**Calculated maximum zone-centre phonon frequency without LO shift and volume per atom of crystals of space group Cm**

The table below collects the maximum zone-centre phonon frequency without LO shift and volume per atom of 9 crystals of space group Cm, all of which were calculated with SevenNet-0+D3(BJ) in SevenNet 0.13.0.

```
crystal       max. phonon at Γ, no LO shift (cm⁻¹)  volume per atom (Å³)
BiSbTe3                                     156.78                  32.4
Sc2Sb2Te3Se3                                226.36                  27.5
YSc4AlN6                                    722.87                  11.3
Sc2GaInO6                                   675.54                  12.0
Al2SiGeO7                                  1098.43                  10.6
ZrTa2HgO8                                   915.94                  13.4
ZrTa2CdO8                                   915.38                  13.1
Al2InAs2P                                   400.22                  23.5
Mn2Cd2Te3Se                                 219.71                  30.9
```

Within this set, Al2SiGeO7 has the highest maximum zone-centre phonon frequency without LO shift, at 1098.43 cm⁻¹, whereas BiSbTe3 has the lowest maximum zone-centre phonon frequency without LO shift, at 156.78 cm⁻¹. As a rough tendency, rather than a strict rule, the maximum zone-centre phonon frequency without LO shift is lower for those crystals whose volume per atom is larger.

An exception can be seen in ZrTa2HgO8 compared with YSc4AlN6, since ZrTa2HgO8 has a larger volume per atom (13.4 Å³ as opposed to 11.3 Å³) but a higher maximum zone-centre phonon frequency without LO shift (915.94 cm⁻¹ as opposed to 722.87 cm⁻¹). The mean maximum zone-centre phonon frequency without LO shift is 200.95 cm⁻¹ among the 3 crystals that contain tellurium and 788.06 cm⁻¹ among those that do not.